# Calculated volume per atom and lattice parameter b of crystals of space group Pc that contain oxygen

For 12 crystals of space group Pc that contain oxygen, we calculated the volume per atom and lattice parameter b with SevenNet-l3i5, using SevenNet, and collect the results in the following table.

```
crystal    volume per atom (Å³)   b (Å)
TiVO4                     10.54  4.5985
HfSiO4                     9.96  4.8634
HfGeO4                    10.73  4.9441
ZrGeO4                    11.01  4.9918
VWO4                      10.81  4.9986
ZrTiO4                    11.32  5.0106
TiWO4                     10.84  5.0666
ScTaO4                    11.25  5.0956
SiGeO4                    15.79  5.1784
HfWO4                     11.74  5.1875
ZrWO4                     11.96  5.2321
Li2AlGaO4                 10.83  5.3902
```

The volume per atom ranges from 9.96 Å³ for HfSiO4 to 15.79 Å³ for SiGeO4. In most cases, a larger lattice parameter b goes together with a larger volume per atom. The trend does not hold for Li2AlGaO4 and ZrTiO4. Although Li2AlGaO4 has the larger lattice parameter b of the two (5.3902 Å against 5.0106 Å), its volume per atom is smaller than that of ZrTiO4 (10.83 Å³ against 11.32 Å³). The mean volume per atom is 12.51 Å³ for the 3 crystals that contain germanium and 11.03 Å³ for all other entries.